Table of net spin moments per atom for crystals of space group Pm-3m

The following values of net spin moments per atom for 7 crystals of space group Pm-3m are calculated, not measured. The calculations used LDA as implemented in CP2K. Structural relaxation was carried out separately, with PBEsol, before these values were calculated. Unlike the other columns, the mean atomic mass is fixed by the formula and was not calculated.

```
crystal  net moment per atom (μB)  mean atomic mass (u)
Mn3InC                      1.155                  58.3
AlFe3Si                     1.012                  44.5
AlFe3C                      0.613                  41.3
AlFe3B                      0.834                  41.1
AlFe3H                      1.230                  39.1
MgMn3C                      1.363                  40.2
Zr3VO8                      0.083                  37.7
```

The mean atomic mass and the net spin moment per atom do not appear to be related in any consistent way here. The net spin moment per atom ranges from 0.083 μB for Zr3VO8 to 1.363 μB for MgMn3C.